### Maximum gap near the Fermi level and distance to the site's neighbours of point defects in crystals that contain oxygen

The table lists the maximum gap near the Fermi level and distance to the site's neighbours of 9 point defects in crystals that contain oxygen, calculated with PBE in CP2K 2026.2.

| crystal | crystal structure | defect | max. gap near the Fermi level (eV) | mean distance to neighbours (Å) |
|---|---|---|---|---|
| ZrSO | P4/nmm | As-doped, cell of 24 atoms | 0.37 | 2.9594 |
| MgCd3O4 | P-43m | 8.33% Y | 0.44 | 2.1652 |
| CaSnO3 | cubic perovskite | Sr-doped, cell of 40 atoms | 0.85 | 2.9151 |
| AlAgO2 | R-3m | Ge-doped, cell of 28 atoms | 0.98 | 1.9459 |
| WO3 | Cmcm | 12.5% Ta, +2.4% biaxial strain in the (010) plane | 1.40 | 2.0005 |
| BaTiO3 | Amm2 | 16.7% Ni | 1.43 | 1.9198 |
| SrCaTi2O6 | I-42m | 16.7% Cl | 2.21 | 2.5726 |
| LuY2ScO6 | P3m1 | F-doped, cell of 30 atoms | 3.82 | 2.3453 |
| La2AlGaO6 | R-3 | Ca-doped, cell of 30 atoms | 4.41 | 2.4047 |

Ca-doped La2AlGaO6 has the largest maximum gap near the Fermi level in the table, 4.41 eV. The smallest value, 0.37 eV, belongs to As-doped ZrSO. No clear relation between the distance to the site's neighbours and the maximum gap near the Fermi level is apparent in the table.